# Crystals of space group P-6m2 that contain sulfur: density, lattice parameter a and maximum zone-centre phonon frequency without LO shift

The table below covers 8 crystals of space group P-6m2 that contain sulfur. The density, lattice parameter a and maximum zone-centre phonon frequency without LO shift in it were calculated with SevenNet-0+D3(BJ), using SevenNet 0.13.0. Unlike the other values, the mean atomic mass doesn't come from a calculation. The formula fixes it.

| crystal | density (g/cm³) | mean atomic mass (u) | a (Å) | max. phonon at Γ, no LO shift (cm⁻¹) |
|---|---|---|---|---|
| In2SeS | 5.10 | 85 | 3.949 | 284.1 |
| InS | 4.68 | 73 | 3.876 | 305.1 |
| GaInSeS | 4.76 | 74 | 3.831 | 278.2 |
| GaInS2 | 4.36 | 62 | 3.753 | 319.9 |
| Al2SeS | 3.01 | 41 | 3.600 | 512.3 |
| MoSeS | 6.16 | 69 | 3.223 | 436.1 |
| WMoS4 | 6.58 | 68 | 3.154 | 417.9 |
| CrMoS4 | 4.68 | 46 | 3.100 | 425.9 |

Now compare mean atomic mass with lattice parameter a: crystals with a higher mean atomic mass mostly have a larger lattice parameter a too. Against the trend, MoSeS has a higher mean atomic mass than GaInS2, 69 u against 62 u, and a lattice parameter a that is smaller, 3.223 Å against 3.753 Å.